Below are 13 crystals of two elements with their volume per atom and density. We computed them with PBE, using GPAW. The column with mean atomic mass needs no calculation. The formula fixes it.

```
crystal    structure  volume per atom (Å³)  density (g/cm³)  mean atomic mass (u)
InTl            Imma                28.906              9.2                159.60
Si5Ge7          P3m1                22.359              4.0                 54.07
SiGe              Pm                22.085              3.8                 50.36
LiMg2       P6_3/mmc                21.652              1.4                 18.52
Ga3In           Pmmm                21.026              6.4                 81.00
Zr3Ga2        P4/mbm                20.056              6.8                 82.62
FeSn          P6/mmm                18.022              8.0                 87.28
Cu2Se          F-43m                16.409              7.0                 68.69
CuW             R-3m                14.452             14.2                123.69
NbCo2    cubic Laves                12.692              9.2                 70.26
HfC        rock salt                12.633             12.5                 95.25
TiO2            C2/m                12.213              3.6                 26.62
AlN          WC type                 9.051              3.8                 20.49
```

In most cases, the crystal with the higher mean atomic mass also has the higher density. Compare Ga3In and Cu2Se. Ga3In has a higher mean atomic mass (81.00 u, against 68.69 u for Cu2Se), but a lower density (6.4 g/cm³, against 7.0 g/cm³). Ga3In has heavier atoms but is less dense than Cu2Se. The reason is that its atoms take up more room: 21.026 Å³ per atom against 16.409 Å³. Density is mean atomic mass over volume per atom. CuW has the highest density, at 14.2 g/cm³. LiMg2 has the lowest density, at 1.4 g/cm³.